Calculated maximum atomic spin moment and outward shift of the neighbours of point defects in crystals that contain oxygen

Each of the 7 point defects in crystals that contain oxygen in the table was calculated with PBE in the unnamed plane-wave code, and the rows give the resulting maximum atomic spin moment and outward shift of the neighbours.

| crystal | crystal structure | defect | max. spin moment of an atom (μB) | mean outward shift of neighbours (Å) |
|---|---|---|---|---|
| MnO | R-3m | O vacancy, +4.5% biaxial strain in the (0001) plane, cell of 31 atoms | 4.08 | −0.026 |
| TiV3O8 | Cm | Ti-on-V antisite (6-fold site), cell of 36 atoms | 0.98 | 0.016 |
| AlCuSnO4 | Imma | Sn-on-Al antisite, cell of 28 atoms | 0.10 | 0.313 |
| MgZn3Cd2O6 | C2 | Zn vacancy (site 1 of 2), cell of 35 atoms | 0.24 | 0.367 |
| Si2GeO6 | C2 | Si vacancy, cell of 35 atoms | 0.81 | −0.056 |
| MgZnGe4O10 | Amm2 | Zn-on-Ge antisite (site 2 of 2), cell of 48 atoms | 0.31 | 0.117 |
| IrMo3O8 | R-3 | Mo vacancy, cell of 23 atoms | 0.65 | 0.323 |

As a rule, where the outward shift of the neighbours is larger, the maximum atomic spin moment is smaller. The tendency does not hold for the O vacancy in MnO compared with the Si vacancy in Si2GeO6. With −0.026 Å its outward shift of the neighbours is larger than the −0.056 Å of the Si vacancy in Si2GeO6, while its maximum atomic spin moment of 4.08 μB is larger than 0.81 μB. No crystal here exceeds the O vacancy in MnO in maximum atomic spin moment, which reaches 4.08 μB, and none falls below the Sn-on-Al antisite in AlCuSnO4, which comes to 0.10 μB.